## Computed density, minimum direct gap and effective hole mass of crystals that contain indium

The density, minimum direct gap and effective hole mass given here for 12 crystals that contain indium came from r2SCAN+D3(BJ) calculations run in VASP.

| crystal | structure | density (g/cm³) | minimum direct gap (eV) | hole mass (mₑ) |
|---|---|---|---|---|
| GaInTeSe | P6_3mc | 5.4 | 0.4 | 0.24 |
| In8Te3Se3S2 | Pm | 5.3 | 0.7 | 0.23 |
| GaIn3Se4 | P3m1 | 5.4 | 0.8 | 0.24 |
| GaIn3Se4 | Pm | 5.4 | 0.8 | 0.23 |
| Ga3InTe4 | P3m1 | 5.5 | 0.8 | 0.22 |
| In8Se7S | Pm | 5.3 | 0.9 | 0.24 |
| In2SeS | P3m1 | 5.0 | 1.0 | 0.29 |
| Al3In2Sb5 | R3m | 4.9 | 1.1 | 0.15 |
| In4SeS3 | P-3m1 | 4.8 | 1.2 | 0.32 |
| GaInS2 | P-3m1 | 4.3 | 1.5 | 0.41 |
| InSe | C2/m | 6.0 | 1.6 | 0.32 |
| In2Ge2O7 | Fd-3m | 7.0 | 2.2 | 1.87 |

Where the minimum direct gap was larger, the effective hole mass was mostly larger too. Al3In2Sb5 and GaInTeSe did not fit this. The minimum direct gap of Al3In2Sb5 was larger (1.1 eV against 0.4 eV), but its effective hole mass, 0.15 mₑ, was smaller than the 0.24 mₑ of GaInTeSe. In2Ge2O7 came out with the largest effective hole mass (1.87 mₑ), while Al3In2Sb5 had the smallest (0.15 mₑ).